The maximum atomic spin moments of 17 crystals of four elements were calculated with HSEsol, using VASP, and are collected in the table. The geometries used here come from relaxations with r2SCAN. Unlike the other columns, the mean atomic mass comes directly from the formula.

```
crystal             max. spin moment of an atom (μB)  mean atomic mass (u)
MnH4Br2O2 (C2/m)                                4.58                 27.86
SrSc2FeO6 (R-3)                                 2.04                 32.94
Y2TiAlO6 (P4/mmm)                               0.64                 34.87
TiV2WO8 (P2)                                    1.84                 38.47
Nb2VSnO8 (Imm2)                                 2.33                 40.29
Sr2TiRuO6 (P4/mmm)                              1.41                 42.02
NbVSn2O8 (Immm)                                 1.84                 42.44
Ba2NbFeO6 (Fm-3m)                               4.22                 51.94
Ba2MnMoO6 (Fm-3m)                               4.53                 52.15
BaHfFe2O6 (P4/mmm)                              4.23                 52.35
Lu2TiNbO7 (Cm)                                  0.56                 54.79
La2NiSnO6 (P4/mmm)                              1.71                 55.12
TiRu2BiO6 (R3)                                  0.72                 55.50
Ba2MnWO6 (Fm-3m)                                4.55                 60.94
MnSbS2Br (C2/m)                                 4.54                 64.14
AlRuBi2O6 (R-3)                                 0.76                 64.20
SrMnSbF (P4/nmm)                                4.27                 70.83
```

The mean atomic mass does not follow the maximum atomic spin moment in any evident way in these data. BaHfFe2O6 and SrMnSbF have nearly the same maximum atomic spin moment (4.23 μB and 4.27 μB) but clearly different mean atomic masses (52.35 u and 70.83 u). Splitting the table, the 5 crystals that contain manganese average 4.49 μB in maximum atomic spin moment, while the others average 1.86 μB. Of all the entries, MnH4Br2O2 has the largest maximum atomic spin moment, at 4.58 μB. The smallest is that of Lu2TiNbO7, at 0.56 μB. Whether each of these crystals can be made is not something such calculations reveal, and some are known only on paper.